### Computed Fermi velocity and density of states near the Fermi level for crystals that contain copper

For 11 crystals that contain copper, the Fermi velocity and density of states near the Fermi level given in the table were obtained from vdW-DF-cx calculations performed with SIESTA. Structural relaxation preceded these calculations and was done with PBE. The mean atomic mass requires no calculation, as it is fixed by the chemical formula.

| crystal | mean atomic mass (u) | mean Fermi velocity (×10⁵ m/s) | DOS within 0.2 eV of the Fermi level (states/eV per atom) |
|---|---|---|---|
| Cu2H (C2/m) | 42.70 | 9.458 | 0.2 |
| AlNiCu2 (Cmmm) | 53.19 | 4.705 | 0.5 |
| AlCoCu2 (Cmmm) | 53.25 | 2.961 | 0.7 |
| FeCu (I4_1/amd) | 59.70 | 3.092 | 0.9 |
| CoCu (WC type) | 61.24 | 2.973 | 1.1 |
| CoCu (I4_1/amd) | 61.24 | 2.848 | 1.0 |
| AlCu2Ir (Cmmm) | 86.57 | 4.192 | 0.6 |
| AlCu2Pt (Cmmm) | 87.29 | 6.646 | 0.4 |
| CuAuGe2 (P-3m1) | 101.44 | 10.076 | 0.3 |
| FeCuRe2 (Pmm2) | 122.95 | 3.649 | 0.8 |
| CuPt (I4_1/amd) | 129.31 | 2.858 | 0.8 |

The highest Fermi velocity in the table is found for CuAuGe2, at 10.076 ×10⁵ m/s, and the lowest for CoCu (I4_1/amd), at 2.848 ×10⁵ m/s. Across the table, the density of states near the Fermi level generally runs opposite to the Fermi velocity: where the Fermi velocity is higher, the density of states near the Fermi level is usually lower. This trend does not hold for every pair, however. Of FeCu and AlCoCu2, FeCu has the higher Fermi velocity (3.092 ×10⁵ m/s against 2.961 ×10⁵ m/s), yet its density of states near the Fermi level (0.9 states/eV per atom) is higher than that of AlCoCu2 (0.7 states/eV per atom). A similar Fermi velocity, 2.961 ×10⁵ m/s for AlCoCu2 and 2.973 ×10⁵ m/s for CoCu (WC type), does not imply a similar density of states near the Fermi level: the values are 0.7 states/eV per atom and 1.1 states/eV per atom.